### Calculated minimum direct gaps of crystals that contain bismuth

The following table reports calculated minimum direct gaps for 11 crystals that contain bismuth. The calculations were made with PBE+D3, and CP2K was used throughout. The crystal structures had previously been relaxed with PBE+D3(BJ), and these calculations were made on the relaxed structures. The mean atomic mass is not a result of the calculations. It follows directly from the chemical formula.

<table>
<tr><th>crystal</th><th>structure</th><th>mean atomic mass (u)</th><th>minimum direct gap (eV)</th></tr>
<tr><td>CdBiClO2</td><td>P2_1/m</td><td>77.77</td><td>3.026</td></tr>
<tr><td>BiAsN2F2</td><td>C2/c</td><td>58.32</td><td>2.211</td></tr>
<tr><td>BiIO</td><td>P4/nmm</td><td>117.29</td><td>1.907</td></tr>
<tr><td>Bi4Te3Se3</td><td>Pm</td><td>145.56</td><td>0.620</td></tr>
<tr><td>Bi2Sb2Te2Se3S</td><td>Pm</td><td>118.57</td><td>0.527</td></tr>
<tr><td>Bi3SbTe3S3</td><td>Pm</td><td>122.77</td><td>0.391</td></tr>
<tr><td>Bi2Sb2Te5S</td><td>Pm</td><td>133.15</td><td>0.371</td></tr>
<tr><td>Bi2Te3</td><td>R-3m</td><td>160.15</td><td>0.224</td></tr>
<tr><td>Bi2Sb4Te3Se6</td><td>C2/m</td><td>117.44</td><td>0.217</td></tr>
<tr><td>Bi4Te5Se</td><td>P2/m</td><td>155.29</td><td>0.149</td></tr>
<tr><td>Bi3SbTe6</td><td>Cm</td><td>151.43</td><td>0.146</td></tr>
</table>

The values of minimum direct gap lie between 0.146 eV, found for Bi3SbTe6, and 3.026 eV, found for CdBiClO2. Crystals with a higher mean atomic mass tend, on the whole, to have a smaller minimum direct gap. Compare Bi4Te3Se3 and Bi2Sb4Te3Se6: the mean atomic mass is higher for Bi4Te3Se3 (145.56 u against 117.44 u), whereas the minimum direct gap of Bi4Te3Se3 is larger (0.620 eV against 0.217 eV). This does not follow the tendency. Although the mean atomic mass of BiIO (117.29 u) is close to that of Bi2Sb2Te2Se3S (118.57 u), their minimum direct gaps differ markedly: 1.907 eV against 0.527 eV. Averaged over the 8 crystals that contain tellurium, the minimum direct gap amounts to 0.331 eV. For the others, the average is 2.381 eV.